# Table of density, isotopically pure lattice thermal conductivity at 300 K and volume per atom for crystals of space group P3m1

Using UPET with PET-OMAD-S+D3(BJ), density, isotopically pure lattice thermal conductivity at 300 K and volume per atom were calculated for 11 crystals of space group P3m1. The table gives the results.

```
crystal     density (g/cm³)  lattice thermal conductivity at 300 K, single isotopes (W/(m K))  volume per atom (Å³)
Al2GaN3                 4.3                                                               150                10.601
ScAl2N3                 3.4                                                               105                11.462
Al2InN3                 4.9                                                                85                11.859
AlGaIn4N6               6.5                                                                51                13.703
Zn3SeS2                 4.8                                                                20                19.638
GaAlP2                  3.3                                                                47                19.763
Al2GaP3                 3.0                                                                45                19.830
MgZnHgS3                5.0                                                                 2                21.593
MgCdS2                  3.6                                                                10                22.953
AlGaIn4P6               4.5                                                                24                23.008
AlGaIn4As6              5.4                                                                10                25.584
```

Of all entries, Al2GaN3 has the highest isotopically pure lattice thermal conductivity at 300 K (150 W/(m K)) and MgZnHgS3 the lowest (2 W/(m K)). Broadly, where the volume per atom is larger, the isotopically pure lattice thermal conductivity at 300 K is lower.

Not every pair fits. Al2GaP3 has 19.830 Å³ for the volume per atom and Zn3SeS2 has 19.638 Å³, but the isotopically pure lattice thermal conductivity at 300 K of Al2GaP3 (45 W/(m K)) is higher than that of Zn3SeS2 (20 W/(m K)). The isotopically pure lattice thermal conductivity at 300 K drops steadily down the group in AlGaIn4N6 51 W/(m K), AlGaIn4P6 24 W/(m K), AlGaIn4As6 10 W/(m K). The 4 crystals that contain nitrogen have a mean isotopically pure lattice thermal conductivity at 300 K of 98 W/(m K). The others average 23 W/(m K).